### Crystals of space group P4mm: bulk modulus and elastic constant C13

This table holds calculated bulk modulus and elastic constant C13 for 18 crystals of space group P4mm. The calculations used PET-OMat-S as implemented in UPET. The mean atomic mass is not a calculated result. It follows from the formula. Calculations of this kind say nothing about synthesis. Some of the crystals listed exist only on paper.

```
crystal      mean atomic mass (u)  bulk modulus (GPa)  C13 (GPa)
Ni2Ir2SiGe                    100               214.8        176
CsY2AsC                        80                25.8          5
TaFeNiPt                      123               192.8        161
Al2Ni2CuPt                     72               167.1        159
MnFe4Co2Ni3                    57               145.2        122
Al4CoRh2Ru                     59               185.8        120
Ce2AlCo2As                     83                57.7         35
GaCoCuRu                       73               171.6        158
Ti5Al10Co                      36               110.6         73
Au5Pt3                        196               170.4        159
Mn3Co3Pt2                      91               148.6        120
AlGaNiPd                       65               143.7        130
Mn3Ir3Sn2                     122               124.3        112
TaNbV2CN3                      54               282.2        173
HfTiAg3                       110               113.8         90
Mn2Fe2Ni3Pd                    63               157.6        148
Mn3Ru3Sn2                      88               109.2        105
Co3Pd3Sb2                      92               136.8        112
```

Where the bulk modulus is higher, the elastic constant C13 is usually higher too. Al4CoRh2Ru runs against this: its bulk modulus is higher than that of Mn2Fe2Ni3Pd (185.8 GPa against 157.6 GPa), yet its elastic constant C13 is lower (120 GPa against 148 GPa).